Listed below are 16 crystals of four elements together with their volume per atom, Young's modulus and elastic constant C13. These quantities were computed with PET-OMat-S, and the calculations were run in UPET 0.3.1.

| crystal | structure | volume per atom (Å³) | Young's modulus (GPa) | C13 (GPa) |
|---|---|---|---|---|
| Rb2HfCdTe4 | P-6m2 | 42.70 | 10.38 | 6.8 |
| Hg4Te2SeS | P3m1 | 32.86 | 35.42 | 24.9 |
| Zn5HgTe4Se2 | P3m1 | 28.75 | 52.15 | 23.9 |
| ZnTlAsSe | R3m | 28.09 | 53.19 | 24.2 |
| Mg2ZnCdSe4 | P3m1 | 26.85 | 46.27 | 30.7 |
| Mg5Hg2TeS6 | R3m | 25.63 | 46.23 | 32.2 |
| Al2NiAgSn2 | P-6m2 | 19.81 | 26.99 | 41.3 |
| Zr6SiSnB | P-6 | 19.79 | 148.40 | 90.4 |
| CoCuAuSn | P3m1 | 17.47 | 56.79 | 76.3 |
| SmTi2AlN | P4/mmm | 17.21 | 153.03 | 40.2 |
| Sr2CrAuO4 | P4/mmm | 15.07 | 119.72 | 30.1 |
| ScMnCoMo | P4mm | 14.37 | 170.63 | 85.8 |
| Al3NiCuIr | P4mm | 13.02 | 197.73 | 131.9 |
| La2VMnO6 | R-3 | 12.78 | 56.63 | 85.6 |
| TiVPb2O6 | P4/mmm | 12.38 | 151.17 | 160.7 |
| AlGaAu2O4 | R-3m | 11.98 | 168.52 | 86.0 |

Of all the entries, TiVPb2O6 shows the highest elastic constant C13 (160.7 GPa), while Rb2HfCdTe4 shows the lowest elastic constant C13 (6.8 GPa). As a rule, though with some deviations, the crystals whose volume per atom is larger are those whose elastic constant C13 is lower. One deviation concerns Al2NiAgSn2 and Sr2CrAuO4. The volume per atom is larger for Al2NiAgSn2, at 19.81 Å³ against 15.07 Å³, but the elastic constant C13 of Al2NiAgSn2, 41.3 GPa, is higher than that of Sr2CrAuO4, 30.1 GPa. Among the crystals in the table, 4 contain tellurium. Their mean elastic constant C13 is 21.9 GPa, compared with 73.6 GPa for the remainder.